A table of isotopically pure lattice thermal conductivity at 300 K, Young's modulus and elastic constant C44 for crystals that contain gallium

The table below lists the isotopically pure lattice thermal conductivity at 300 K, Young's modulus and elastic constant C44 of 10 crystals that contain gallium, all calculated with PET-OMAD-S in UPET 0.3.1.

<table>
<tr><th>crystal</th><th>lattice thermal conductivity at 300 K, single isotopes (W/(m K))</th><th>Young's modulus (GPa)</th><th>C44 (GPa)</th></tr>
<tr><td>GaInB2N4 (I-4)</td><td>33.4</td><td>358</td><td>191.35</td></tr>
<tr><td>Ga2In5N7 (R3m)</td><td>44.5</td><td>151</td><td>47.51</td></tr>
<tr><td>GaB2Sb3 (P3m1)</td><td>27.4</td><td>101</td><td>32.51</td></tr>
<tr><td>GaAs (Pa-3)</td><td>10.5</td><td>94</td><td>39.35</td></tr>
<tr><td>AlGa2In2P5 (R3m)</td><td>27.4</td><td>93</td><td>31.51</td></tr>
<tr><td>GaSb (zinc blende)</td><td>28.8</td><td>66</td><td>34.58</td></tr>
<tr><td>Ga3In2Sb5 (R3m)</td><td>8.1</td><td>58</td><td>19.92</td></tr>
<tr><td>AgGaS2 (I-42d)</td><td>1.7</td><td>56</td><td>23.86</td></tr>
<tr><td>Ga2In5Sb7 (R3m)</td><td>7.7</td><td>55</td><td>19.21</td></tr>
<tr><td>GaAgTe2 (I-42d)</td><td>2.1</td><td>46</td><td>23.38</td></tr>
</table>

Ga2In5N7 stands out with the highest isotopically pure lattice thermal conductivity at 300 K in the table (44.5 W/(m K)), while the lowest isotopically pure lattice thermal conductivity at 300 K belongs to AgGaS2 (1.7 W/(m K)). The isotopically pure lattice thermal conductivity at 300 K follows the Young's modulus fairly well here. In most pairs of crystals, the one with the higher Young's modulus also has the higher isotopically pure lattice thermal conductivity at 300 K. Look at GaAs and GaSb to see that the rule is not strict: GaAs has a higher Young's modulus (94 GPa against 66 GPa), but a lower isotopically pure lattice thermal conductivity at 300 K (10.5 W/(m K) against 28.8 W/(m K)).